## Minimum direct gap, electron affinity and ionisation energy of films that contain germanium

The table lists the minimum direct gap, electron affinity and ionisation energy of 17 films that contain germanium, calculated with HSE06@PBE in GPAW 26.7.0. The crystal structures had been relaxed with r2SCAN before these calculations.

```
crystal          crystal structure             film  minimum direct gap (eV)  electron affinity (eV)  ionisation energy (eV)
Ge2SiN4(010)                P2_1/m            4.5 Å                    1.818                     5.1                   6.821
Ge2TeSe(010)                    Cm            6.1 Å                    1.283                     4.1                   5.314
LaTaSiGeO8(100)              I-4m2            6.9 Å                    4.891                     3.4                   8.245
GeSnTeSe(11-20)                R3m            8.4 Å                    1.354                     3.9                   5.066
SiGe(0001)                   P-6m2  6.5 Å, H-capped                    1.916                     3.2                   4.898
GeO2(101)                   rutile            4.8 Å                    5.272                     4.2                   9.458
GeTe(11-20)                    R3m           10.4 Å                    1.188                     4.0                   5.002
SiGeO4(001)                 P2_1/c            4.7 Å                    6.256                     3.2                   9.412
GeSnO4(010)                   Cmmm            6.6 Å                    2.976                     6.1                   9.043
Si3Ge(100)                  Pmn2_1  3.9 Å, H-capped                    4.037                     2.3                   6.002
Al4GeO8(001)                  C2/m            7.6 Å                    3.700                     4.2                   7.879
GeSiC2(100)                  P-4m2  7.9 Å, H-capped                    3.173                     2.3                   5.302
GeSnSeS(11-20)                 R3m            8.0 Å                    1.628                     3.7                   5.107
SiGe2(101)                I4_1/amd  7.7 Å, H-capped                    2.022                     3.0                   4.875
SiGe3(100)                    C2/m  6.5 Å, H-capped                    1.758                     3.2                   4.972
Li2GePbS4(100)               I-42m            9.7 Å                    2.870                     4.0                   6.763
Al2Ge2O7(001)                 C2/c           13.7 Å                    5.386                     3.8                   9.188
```

For most crystals, the higher the ionisation energy, the larger the minimum direct gap. The trend does not always hold. Ge2TeSe(010) has a higher ionisation energy than SiGe2(101) (5.314 eV against 4.875 eV), yet its minimum direct gap is smaller: 1.283 eV compared with 2.022 eV. A further case is Ge2SiN4(010) against GeSiC2(100). Although Ge2SiN4(010) has the higher ionisation energy (6.821 eV versus 5.302 eV), its minimum direct gap is smaller, at 1.818 eV compared with 3.173 eV for GeSiC2(100).